Phosphorus interstitials in crystals that contain phosphorus: defect formation energy and density of states near the Fermi level

So we have 7 phosphorus interstitials in crystals that contain phosphorus. For each, the table shows the defect formation energy and density of states near the Fermi level, calculated with r2SCAN. The code was VASP 6.6.1.

| crystal | crystal structure | defect | defect formation energy (eV) | DOS within 0.4 eV of the Fermi level (states/eV per atom) |
|---|---|---|---|---|
| Al3SbPN | Cm | P interstitial, cell of 37 atoms | 1.361 | 0.114 |
| AlP | NiAs type | P interstitial, cell of 49 atoms | 2.583 | 0.115 |
| Ir2P | antifluorite | P interstitial, cell of 25 atoms | 2.489 | 0.221 |
| WP2 | C2/m | P interstitial, cell of 37 atoms | 5.141 | 0.289 |
| TaNbP2 | Imm2 | P interstitial, cell of 33 atoms | 3.766 | 0.316 |
| Y2PCl3 | P4/mmm | P interstitial, cell of 25 atoms | 2.875 | 0.338 |
| WP | WC type | P interstitial, cell of 37 atoms | 5.660 | 0.381 |

The density of states near the Fermi level runs from 0.114 states/eV per atom for the P interstitial in Al3SbPN up to 0.381 states/eV per atom for the P interstitial in WP. Now compare the density of states near the Fermi level with the defect formation energy. A higher density of states near the Fermi level mostly comes with a higher defect formation energy. But look at the P interstitial in Y2PCl3 and the P interstitial in WP2. The P interstitial in Y2PCl3 has the higher density of states near the Fermi level, 0.338 states/eV per atom against 0.289 states/eV per atom. Yet its defect formation energy is lower: 2.875 eV against 5.141 eV. These are neutral defects. Any atom added or removed comes from or goes to the pure element.